I used VASP 6.6.1 with PBE+U to calculate the maximum atomic spin moment, lattice parameter a and formation energy of 11 crystals of space group I-43m that contain fluorine, and the table lists the results. The mean atomic mass is fixed by the formula of each crystal and is therefore not a calculated result.

| crystal | mean atomic mass (u) | max. spin moment of an atom (μB) | a (Å) | formation energy (eV/atom) |
|---|---|---|---|---|
| Ni3Bi4O6F6 | 64 | 1.8 | 8.302 | −2.001 |
| Mg3Cr4O6F6 | 26 | 3.0 | 8.098 | −2.610 |
| Mn3Bi4O6F6 | 64 | 4.6 | 8.646 | −2.261 |
| Zn3Cr4O6F6 | 32 | 3.1 | 8.211 | −2.052 |
| Cr4Co3O6F6 | 31 | 3.1 | 8.175 | −1.919 |
| Fe3Bi4O6F6 | 64 | 3.8 | 8.501 | −2.091 |
| Mn3Pd4O6F6 | 42 | 4.0 | 8.365 | −1.462 |
| Sc4Ni3O6F6 | 30 | 1.8 | 8.100 | −2.886 |
| Mn4Zn3O6F6 | 33 | 4.2 | 8.206 | −1.881 |
| Ni3Sb4O6F6 | 46 | 1.8 | 8.196 | −2.047 |
| Fe3Sb4O6F6 | 46 | 3.8 | 8.410 | −2.132 |

Where one crystal has a higher mean atomic mass than another, its lattice parameter a is in most cases larger too. Compared with Fe3Sb4O6F6, Ni3Bi4O6F6 has a higher mean atomic mass, 64 u against 46 u. Its lattice parameter a, however, is smaller: 8.302 Å for Ni3Bi4O6F6 and 8.410 Å for Fe3Sb4O6F6. At 8.646 Å, the lattice parameter a of Mn3Bi4O6F6 is the largest in the set. The smallest lattice parameter a belongs to Mg3Cr4O6F6, with 8.098 Å.